The Young's modulus and volume per atom given below for 11 crystals that contain hafnium were obtained from SevenNet-0 calculations performed with SevenNet 0.13.0.

```
crystal	structure	Young's modulus (GPa)	volume per atom (Å³)
HfWO5	C2/m	175.48	14.504
Hf3Fe3Ge2Pb	P-62m	103.87	16.533
BaHfFe2Si2	P4mm	83.04	20.088
Hf3NbO8	Amm2	123.45	11.220
HfSe2	P2_1/c	68.51	23.348
Mg4HfTiO8	P222_1	166.24	11.522
HfTi2Pb3O9	Cmm2	99.33	13.793
HfTiMo2N4	Pmm2	248.28	10.501
Zr4HfSe10	I4/m	56.44	23.731
Hf2SiC	Imm2	162.75	14.675
Hf2TaC3	I4/mmm	372.29	12.027
```

- On the whole, the volume per atom tends to be smaller where the Young's modulus is higher.
- HfWO5 and Hf3NbO8 depart from this trend: HfWO5 has the higher Young's modulus (175.48 GPa against 123.45 GPa), yet its volume per atom is larger (14.504 Å³ against 11.220 Å³).
- Hf2TaC3 shows the highest Young's modulus of all entries, 372.29 GPa. At the other end of the range lies Zr4HfSe10, with 56.44 GPa.